### Defect formation energy and gap between filled and empty levels for a set of point defects in crystals that contain nitrogen

Below, 8 point defects in crystals that contain nitrogen are compared by their defect formation energy and gap between filled and empty levels. Every entry is a calculated result, obtained with PBE in ABINIT 10.8.3.

| crystal | crystal structure | defect | defect formation energy (eV) | gap between filled and empty levels (eV) |
|---|---|---|---|---|
| Si3N4 | P6_3/m | Si vacancy, cell of 27 atoms | 8.713 | 0.0 |
| Sc4AlN5 | C2/m | N vacancy (next to 6 Sc), cell of 29 atoms | 3.584 | 0.0 |
| AlIn2N3 | Cmc2_1 | H interstitial, cell of 25 atoms | 1.410 | 0.0 |
| BN | wurtzite | Li interstitial, +1.5% biaxial strain in the (0001) plane, cell of 49 atoms | 7.258 | 0.0 |
| AlBN2 | Cm | B interstitial, cell of 33 atoms | 3.342 | 0.2 |
| Sc2InN3 | P-3m1 | Sc-on-In antisite, cell of 36 atoms | −4.383 | 0.6 |
| Hf3N4 | I-43d | Hf vacancy, cell of 27 atoms | 2.714 | 1.4 |
| Al2GaN3 | Cmc2_1 | Al-on-Ga antisite, cell of 24 atoms | −1.905 | 3.3 |

The defect formation energy and the gap between filled and empty levels tend to move in opposite directions. The tendency does not hold for the B interstitial in AlBN2 and the H interstitial in AlIn2N3: the B interstitial in AlBN2 has the higher defect formation energy, 3.342 eV against 1.410 eV, but a larger gap between filled and empty levels, 0.2 eV against 0.0 eV. Only neutral defects are considered. The energies assume that atoms are exchanged with the pure elements.